Maximum gap near the Fermi level and maximum atomic spin moment of point defects in crystals that contain germanium

The table lists the maximum gap near the Fermi level and maximum atomic spin moment of 7 point defects in crystals that contain germanium. All values were calculated with optB86b-vdW in VASP 6.6.1. The structures used here come from an earlier relaxation with PBEsol.

\begin{tabular}{lrrrr}
\hline
crystal & crystal structure & defect & max. gap near the Fermi level (eV) & max. spin moment of an atom (μB) \\
\hline
Al2Ga2GeO8 & Cm & Ga vacancy (4-fold site), cell of 25 atoms & 2.931 & 0.568 \\
SiGe5N8 & I-4 & Ge vacancy (site 1 of 2), cell of 27 atoms & 1.353 & 0.484 \\
GeSnO4 & Cmmm & Ge vacancy, cell of 23 atoms & 1.544 & 0.473 \\
Mg4SiGeO8 & I-4 & Mg vacancy, cell of 27 atoms & 3.831 & 0.299 \\
Si3GeO8 & Immm & Bi-doped, cell of 48 atoms & 1.946 & 0.224 \\
Si3Ge3N8 & R3 & N vacancy (next to 1 Ge and 2 Si), cell of 27 atoms & 1.064 & 0.192 \\
Si5GeN8 & R-3m & Si vacancy (4-fold site), cell of 27 atoms & 2.191 & 0.001 \\
\hline
\end{tabular}

Of all the crystals, the Ga vacancy in Al2Ga2GeO8 has the largest maximum atomic spin moment. It is 0.568 μB. At the other end stands the Si vacancy in Si5GeN8, with 0.001 μB. In this table, knowing the maximum atomic spin moment does not tell us much about the maximum gap near the Fermi level.